The density, shear modulus and elastic constant C12 of crystals of space group I-4m2, as calculated

All values in the table come from PET-MAD-S 1.6 calculations in UPET, and they cover the density, shear modulus and elastic constant C12 of 14 crystals of space group I-4m2.

```
crystal,density (g/cm³),shear modulus (GPa),C12 (GPa)
MgScS2I,3.2,17.4,37.8
MgZn2SeS2,3.8,28.0,29.7
Al3Ga2As4P,4.1,41.1,23.9
Si4Ge5Sn,4.3,41.4,32.4
ScBSe3,4.7,43.2,70.5
AlIn4As3P2,4.9,29.4,28.8
Ti4CN2,5.0,142.5,91.7
Cd3SeS2,5.0,14.6,36.5
AlGa2N3,5.2,117.7,46.8
Cd2HgSeS2,5.9,13.7,34.8
Ga2InB2N5,6.0,125.3,67.2
Sn4Pb,6.1,16.2,18.6
Hg5TeS4,7.5,13.1,31.3
TiCuAgRu,9.2,44.3,213.9
```

The elastic constant C12 and the density don't seem to be related in any clear way here. TiCuAgRu has the highest density in the table, at 9.2 g/cm³, and MgScS2I the lowest, at 3.2 g/cm³.